# Hafnium vacancies in crystals that contain oxygen: computed maximum gap near the Fermi level, maximum atomic spin moment and defect formation energy

For 7 hafnium vacancies in crystals that contain oxygen, the maximum gap near the Fermi level, maximum atomic spin moment and defect formation energy were calculated with PBE using VASP. The values are given below.

| crystal | crystal structure | defect | max. gap near the Fermi level (eV) | max. spin moment of an atom (μB) | defect formation energy (eV) |
|---|---|---|---|---|---|
| HfO2 | – | Hf vacancy, sheet, cell of 35 atoms | 4.395 | 0.4 | 16.1 |
| HfSiO4 | F-43m | Hf vacancy, cell of 23 atoms | 3.733 | 0.7 | 17.6 |
| Zr3HfO8 | P-4m2 | Hf vacancy, cell of 47 atoms | 3.384 | 0.6 | 16.1 |
| ZrHfO4 | P-4m2 | Hf vacancy, cell of 23 atoms | 3.104 | 0.6 | 16.2 |
| Hf3TiO8 | I-42m | Hf vacancy (8-fold site), cell of 23 atoms | 2.929 | 0.3 | 16.0 |
| HfZn2SnO6 | R3 | Hf vacancy, cell of 39 atoms | 2.190 | 0.4 | 15.8 |
| Hf2VAlO8 | I-4 | Hf vacancy (site 1 of 2), cell of 23 atoms | 1.467 | 0.6 | 15.6 |

On the whole, defect formation energy increases along with maximum gap near the Fermi level: where the maximum gap near the Fermi level is larger, the defect formation energy is usually higher too. Exceptions exist, such as the Hf vacancy in HfO2 compared with the Hf vacancy in ZrHfO4. The maximum gap near the Fermi level of the Hf vacancy in HfO2 (4.395 eV) is larger than that of the Hf vacancy in ZrHfO4 (3.104 eV), but its defect formation energy (16.1 eV) is lower than 16.2 eV. Of all entries, the Hf vacancy in HfO2 has the largest maximum gap near the Fermi level, at 4.395 eV, while the Hf vacancy in Hf2VAlO8 has the smallest maximum gap near the Fermi level, at 1.467 eV. Neutral defects are assumed throughout, and atoms added or removed are exchanged with the pure elements.